**Calculated formation energy and volume per atom of crystals that contain holmium**

For 9 crystals that contain holmium, the table gives the formation energy and volume per atom. These are calculated values, obtained with PBE in VASP. The column with the mean atomic mass needs no calculation, since it follows from the formula.

```
crystal	structure	mean atomic mass (u)	formation energy (eV/atom)	volume per atom (Å³)
DyHo2Mn	Pnma	136.8	0.104	26.34
Ho3V2Sn6	Pmmn	119.0	-0.342	23.61
Ho10MnIn3	P6_3/mmc	146.3	-0.223	27.75
HoCo3Si7	R-3c	48.9	-0.541	13.45
HoAl3Ni2	P6/mmm	60.5	-0.660	15.79
Ho3GaCo3	Cmcm	105.9	-0.369	18.47
Ho2Co3Si10	P4/mbm	52.5	-0.298	14.86
HoFe6Ge2Sn4	P6/mmm	86.2	-0.183	16.28
Ho2Mn4Si5	Ibam	62.7	-0.456	14.59
```

As a rule, the volume per atom is larger where the mean atomic mass is higher, with some exceptions. Compare Ho2Mn4Si5 and HoAl3Ni2. The mean atomic mass is higher for Ho2Mn4Si5 (62.7 u against 60.5 u), but the volume per atom of Ho2Mn4Si5 is smaller (14.59 Å³ against 15.79 Å³), contrary to the trend. The volume per atom is largest for Ho10MnIn3, with 27.75 Å³, and smallest for HoCo3Si7, with 13.45 Å³.